Ionisation energy, band gap and mean nearest-neighbour distance across films with (010) faces that contain chlorine

Below are 15 films with (010) faces that contain chlorine. The ionisation energy, band gap and mean nearest-neighbour distance in the table come from PBEsol calculations run in VASP 6.6.1.

```
crystal,crystal structure,film,ionisation energy (eV),band gap (eV),mean nearest-neighbour distance (Å)
K4NaCl5(010),Immm,12.3 Å,6.232,4.93,3.0025
PbCl2(010),Pnma,9.0 Å,7.019,3.48,2.7618
Na2CdCl4(010),Pbam,5.9 Å,7.021,3.98,2.6020
BaPCl(010),Cc,4.7 Å,3.742,1.16,2.5213
Li5BrCl4(010),Immm,10.3 Å,6.205,4.94,2.4901
Li4BrCl3(010),C2/m,9.1 Å,6.403,4.74,2.4390
Cu2BrCl(010),Pmc2_1,13.2 Å,5.208,1.02,2.3058
In4N3Cl3(010),Cm,7.6 Å,5.523,0.24,2.2056
Sr2CN2Cl2(010),C2/m,6.3 Å,4.655,3.11,2.0674
Cs2BrClO6(010),Cm,6.4 Å,6.441,4.42,1.8816
K2SeCl2O5(010),–,"11 Å, Se at the surface",5.926,2.32,1.8042
Zr3Si3N6Cl2F4(010),–,"7 Å, Cl at the surface",5.894,2.74,1.7974
K2SCl2O5(010),–,"11 Å, S at the surface",6.301,3.45,1.7827
LaCN2Cl(010),P2_1/m,4.0 Å,6.486,3.68,1.7785
KClO3(010),P2_1/m,5.6 Å,6.923,5.57,1.7281
```

The extremes of the band gap are KClO3(010) at 5.57 eV and In4N3Cl3(010) at 0.24 eV. There is a tendency for the band gap to be larger where the ionisation energy is higher. PbCl2(010) and Li5BrCl4(010) go against this: the ionisation energy of PbCl2(010) is higher (7.019 eV against 6.205 eV), yet its band gap is smaller (3.48 eV against 4.94 eV). LaCN2Cl(010) and K4NaCl5(010) are another exception: LaCN2Cl(010) has the higher ionisation energy (6.486 eV against 6.232 eV), yet its band gap is smaller, at 3.68 eV compared with 4.93 eV for K4NaCl5(010).